Crystals that contain sulfur: calculated mean nearest-neighbour distance and minimum optical phonon frequency

Using SevenNet-0 within SevenNet 0.13.0, we calculated the mean nearest-neighbour distance and minimum optical phonon frequency of 7 crystals that contain sulfur. The results are collected in the table. The mean atomic mass is not a computed quantity but follows directly from the chemical formula.

| crystal | structure | mean nearest-neighbour distance (Å) | min. optical phonon at Γ (cm⁻¹) | mean atomic mass (u) |
|---|---|---|---|---|
| ZnCdSeS | P3m1 | 2.445 | 47.83 | 72.2 |
| CaTiS3 | P4mm | 2.404 | 25.49 | 36.8 |
| K5NaS3 | P-62m | 2.993 | -43.71 | 35.0 |
| PdPtS2 | P-3m1 | 2.526 | -80.65 | 91.4 |
| NaAgS | Pnma | 2.598 | 28.33 | 54.3 |
| AlGaS3 | C2/m | 2.321 | 32.30 | 38.6 |
| TaSN | P2_1/c | 2.226 | 70.23 | 75.7 |

Among the crystals considered, TaSN has the highest minimum optical phonon frequency (70.23 cm⁻¹), while PdPtS2 has the lowest (-80.65 cm⁻¹). A larger mean nearest-neighbour distance is, for the most part, accompanied by a lower minimum optical phonon frequency. This tendency is not without exceptions. Although ZnCdSeS has the larger mean nearest-neighbour distance (2.445 Å against 2.404 Å for CaTiS3), its minimum optical phonon frequency of 47.83 cm⁻¹ is higher than that of CaTiS3, 25.49 cm⁻¹. Imaginary phonon frequencies are listed in the table as negative values. A structure that exhibits them cannot be regarded as stable in its present form.